Values of mean nearest-neighbour distance, minimum direct gap and ionisation energy calculated for films with (100) faces that contain bromine

Calculated values of mean nearest-neighbour distance, minimum direct gap and ionisation energy for 7 films with (100) faces that contain bromine are collected in the table. All calculations used PBE and were run in GPAW 26.7.0.

```
crystal        crystal structure    film  mean nearest-neighbour distance (Å)  minimum direct gap (eV)  ionisation energy (eV)
K5Br2Cl3(100)               C2/m  19.9 Å                                3.133                     3.82                   6.293
CsLiBr2(100)              P4/nmm   7.8 Å                                2.821                     4.08                   5.831
CdBiS2Br(100)               C2/m  19.9 Å                                2.628                     0.77                   4.980
BaBrCl(100)               P4/nmm   4.9 Å                                3.128                     5.29                   7.385
CsAlBr4(100)                Pnma  12.6 Å                                2.564                     4.35                   6.791
PbSbBrO2(100)               I4mm   3.9 Å                                2.314                     2.61                   5.677
SrBr2(100)                  Pnma  11.5 Å                                3.097                     4.44                   6.790
```

Ordered by minimum direct gap, the crystals fall roughly into the same order of ionisation energy. The trend does not hold for CsLiBr2(100) relative to K5Br2Cl3(100). The minimum direct gap is larger for CsLiBr2(100) (4.08 eV) than for K5Br2Cl3(100) (3.82 eV), while the ionisation energy is lower for CsLiBr2(100) (5.831 eV) than for K5Br2Cl3(100) (6.293 eV). Among these crystals, the ionisation energy is highest for BaBrCl(100) (7.385 eV) and lowest for CdBiS2Br(100) (4.980 eV).